For 12 films with (101) faces, the surface energy and mean nearest-neighbour distance were calculated with EAM in LAMMPS, and the table gathers the results.

| crystal | crystal structure | film | surface energy (J/m²) | mean nearest-neighbour distance (Å) |
|---|---|---|---|---|
| Zr2Al(101) | I4/mcm | 4.2 Å | 1.211 | 2.920 |
| TiAu4(101) | I4/m | 16.9 Å | 1.175 | 2.815 |
| TiAl(101) | P4/mmm | 13.9 Å | 1.147 | 2.810 |
| AgAu(101) | P4/mmm | 11.7 Å | 0.951 | 2.782 |
| TiTa4Mo5(101) | P4/mmm | 9.4 Å | 2.438 | 2.744 |
| AuPt(101) | P4/mmm | 3.7 Å | 1.157 | 2.712 |
| W4Mo3(101) | I4/mmm | 9.3 Å | 2.864 | 2.711 |
| Zr2Ni(101) | I4/mcm | 8.0 Å | 1.897 | 2.668 |
| TiCu(101) | P4/nmm | 8.3 Å | 1.644 | 2.596 |
| AlCu(101) | P4/mmm | 10.7 Å | 1.498 | 2.567 |
| Al4CuPt(101) | P4/mmm | 6.7 Å | 0.606 | 2.558 |
| NiMo2(101) | I4/mcm | 7.4 Å | 2.246 | 2.491 |

Across the table, mean nearest-neighbour distances run from 2.491 Å for NiMo2(101) to 2.920 Å for Zr2Al(101). In this table, surface energy and mean nearest-neighbour distance show no clear relation.